**Data: distance to the site's neighbours and density of states near the Fermi level of point defects in crystals that contain silicon**

Below are distance to the site's neighbours and density of states near the Fermi level for 9 point defects in crystals that contain silicon. The values were computed with r2SCAN, using the unnamed plane-wave code.

```
crystal  crystal structure                                              defect  mean distance to neighbours (Å)  DOS within 0.4 eV of the Fermi level (states/eV per atom)
Si6GeC                 R3m                           P-doped, cell of 32 atoms                            2.064                                                      0.114
Si2GeC                P3m1                           N-doped, cell of 36 atoms                            2.064                                                      0.169
CaSi2                 R-3m  3.12% Sb, −1.2% biaxial strain in the (0001) plane                            2.579                                                      0.209
Si4Ge3C              P-43m                          Bi-doped, cell of 64 atoms                            2.592                                                      0.081
Ta2Si               I4/mcm                                              25% As                            2.641                                                      0.571
Ta4SiC3           P6_3/mmc                                            16.7% As                            2.644                                                      0.329
NbSi2               P6_422                          Zr-doped, cell of 27 atoms                            2.753                                                      0.286
HfSi2                 Cmcm                          Sb-doped, cell of 30 atoms                            2.795                                                      0.285
Hf5Si3            P6_3/mcm                                               5% Zr                            3.188                                                      0.450
```

Crystals with a larger distance to the site's neighbours mostly have a higher density of states near the Fermi level as well. Sb-doped HfSi2 and Ta2Si with 25% As depart from this. The distance to the site's neighbours of Sb-doped HfSi2 is larger (2.795 Å against 2.641 Å), but its density of states near the Fermi level is lower (0.285 states/eV per atom against 0.571 states/eV per atom). The same departure occurs for Bi-doped Si4Ge3C relative to N-doped Si2GeC: with distance to the site's neighbours at 2.592 Å against 2.064 Å, the density of states near the Fermi level of Bi-doped Si4Ge3C is lower, at 0.081 states/eV per atom against 0.169 states/eV per atom. Similar distance to the site's neighbours, different density of states near the Fermi level: Ta2Si with 25% As (2.641 Å, 0.571 states/eV per atom) and Ta4SiC3 with 16.7% As (2.644 Å, 0.329 states/eV per atom). The highest density of states near the Fermi level belongs to Ta2Si with 25% As, at 0.571 states/eV per atom. The lowest belongs to Bi-doped Si4Ge3C, at 0.081 states/eV per atom.